## Volume per atom, density and formation energy of crystals that contain molybdenum

I ran PBE calculations in Quantum ESPRESSO for 17 crystals that contain molybdenum. The table gives their volume per atom, density and formation energy. The mean atomic mass column comes straight from the formula, not from any calculation.

| crystal | volume per atom (Å³) | density (g/cm³) | mean atomic mass (u) | formation energy (eV/atom) |
|---|---|---|---|---|
| NbW2Mo (P4mm) | 16.5 | 14.04 | 139.1 | -0.072 |
| PtIrMo6 (P-4m2) | 15.6 | 12.80 | 120.4 | -0.111 |
| ZrHfMo2N4 (P-6m2) | 11.1 | 9.66 | 64.7 | -0.906 |
| NbCo6Mo (P-6m2) | 11.7 | 9.61 | 67.8 | -0.093 |
| NbMo4 (I4/mmm) | 16.6 | 9.54 | 95.3 | 0.283 |
| Mo6SiAs (Pm-3) | 15.0 | 9.41 | 84.8 | -0.170 |
| MoN (NiAs type) | 10.0 | 9.09 | 55.0 | -0.418 |
| MoN (P6_3mc) | 10.1 | 9.04 | 55.0 | -0.433 |
| Ga2Fe3Mo3C2 (P-4m2) | 12.7 | 8.10 | 61.9 | 0.030 |
| TiNb2MoN4 (P-6m2) | 10.4 | 7.68 | 48.2 | -0.973 |
| VMoGe4 (P2_1/m) | 15.8 | 7.68 | 72.9 | -0.140 |
| NbWMoSi6 (Fmm2) | 14.0 | 7.14 | 60.1 | -0.428 |
| AlMo2 (fluorite) | 17.6 | 6.87 | 73.0 | 0.850 |
| AgMo2BiO8 (I-4) | 13.9 | 6.33 | 53.1 | -1.635 |
| V3Co4MoSi4 (P-43m) | 13.5 | 6.12 | 49.7 | -0.462 |
| Ti3MoN2 (C222) | 12.6 | 5.90 | 44.6 | -1.072 |
| MoO3 (ReO3 type) | 13.9 | 4.30 | 36.0 | -1.857 |

The density of NbW2Mo is the highest here, 14.04 g/cm³. The density of MoO3 is the lowest, 4.30 g/cm³. Crystals with a higher mean atomic mass mostly have a higher density as well. It is a tendency, not a strict rule. Against this, AlMo2 has a higher mean atomic mass than MoN (NiAs type) (73.0 u against 55.0 u). Its density, 6.87 g/cm³, is lower than that of MoN (NiAs type), 9.09 g/cm³. AlMo2 has the heavier atoms on average. It still comes out less dense than MoN (NiAs type). That is because its atoms take up more room: 17.6 Å³ for AlMo2, 10.0 Å³ for MoN (NiAs type). With density being mean atomic mass over volume per atom, the volume difference carries it. Mo6SiAs and ZrHfMo2N4 form a further exception. Mo6SiAs has 84.8 u for its mean atomic mass and ZrHfMo2N4 has 64.7 u, so the mean atomic mass of Mo6SiAs is higher. Even so, Mo6SiAs has a density of 9.41 g/cm³, which is lower than the 9.66 g/cm³ of ZrHfMo2N4.